### Shear modulus, Debye temperature and elastic constant C11 across elemental crystals

For 7 elemental crystals, I ran PW91 calculations in GPAW and collected the shear modulus, Debye temperature and elastic constant C11 in the table below.

```
crystal,shear modulus (GPa),elastic Debye temperature (K),C11 (GPa)
Mo (bcc),114.65,447.1,453
Si (diamond),62.73,631.5,153
Ta (bcc),62.33,247.6,264
Ge (diamond),43.57,335.6,104
Ti (fcc),34.55,355.1,130
Sn (diamond),20.61,194.9,56
Te (P3_221),15.48,160.7,31
```

There is a tendency for the Debye temperature to be higher where the shear modulus is higher. Compare Ta with Ti: at 62.33 GPa against 34.55 GPa, the shear modulus of Ta is higher, while its Debye temperature of 247.6 K is lower than the 355.1 K of Ti. The extremes of the Debye temperature are Si at 631.5 K and Te at 160.7 K. Compare Si and Ta: almost equal in shear modulus (62.73 GPa vs. 62.33 GPa), yet the Debye temperature differs clearly (631.5 K vs. 247.6 K).